Calculated band gaps of crystals that contain oxygen

Calculations with r2SCAN in Quantum ESPRESSO gave the band gaps shown here. The set covers 13 crystals that contain oxygen. The crystal structures were relaxed beforehand with PBE. The mean atomic mass was not computed in these runs. It is set by the composition.

| crystal | band gap (eV) | mean atomic mass (u) |
|---|---|---|
| HfSiO4 (F-43m) | 5.36 | 45 |
| RbLaTi2O6 (P4/mmm) | 2.20 | 42 |
| ZrSO (P4/nmm) | 1.20 | 46 |
| CsCu3O2 (P-3m1) | 1.56 | 59 |
| CsLi3O2 (P-3m1) | 2.44 | 31 |
| LaScB2O6 (R-3) | 5.28 | 30 |
| BaTiO3 (Amm2) | 2.86 | 47 |
| WSO6 (R-3) | 1.98 | 39 |
| BaTaO3 (cubic perovskite) | 0.00 | 73 |
| SiO2 (P4_12_12) | 6.06 | 20 |
| ZrO2 (P4_2/nmc) | 4.63 | 41 |
| Ti3CO8 (P3m1) | 3.24 | 24 |
| HfTaO4 (P-4m2) | 0.00 | 71 |

A higher mean atomic mass usually goes with a smaller band gap in this table. Not all pairs follow the trend. HfSiO4 has a higher mean atomic mass than CsLi3O2 (45 u vs. 31 u). Its band gap is larger, though: 5.36 eV vs. 2.44 eV.